The longitudinal speed of sound, formation energy and elastic constant C44 of crystals of three elements

This table gives 6 crystals of three elements and their longitudinal speed of sound, formation energy and elastic constant C44. All values come from PBE calculations run in VASP.

| crystal | longitudinal speed of sound (km/s) | formation energy (eV/atom) | C44 (GPa) |
|---|---|---|---|
| BaLiBi (P-6m2) | 2.969 | -0.80 | 13.63 |
| Ca3GeP (Pm-3m) | 5.221 | -0.59 | 15.53 |
| La4BiSb (I4mm) | 3.435 | -0.83 | 23.72 |
| MgZn3Se4 (Pm-3m) | 4.476 | -0.60 | 34.40 |
| ZrGeN2 (R-3m) | 6.771 | -0.56 | 72.14 |
| NbAlCo2 (P4/mmm) | 6.415 | -0.36 | 114.66 |

Most crystals with a higher longitudinal speed of sound also show a higher formation energy. The tendency does not hold for La4BiSb and BaLiBi. The longitudinal speed of sound of La4BiSb is higher: 3.435 km/s against 2.969 km/s. But its formation energy is lower: -0.83 eV/atom against -0.80 eV/atom. Of the crystals in the table, NbAlCo2 has the highest formation energy, at -0.36 eV/atom. La4BiSb has the lowest, at -0.83 eV/atom.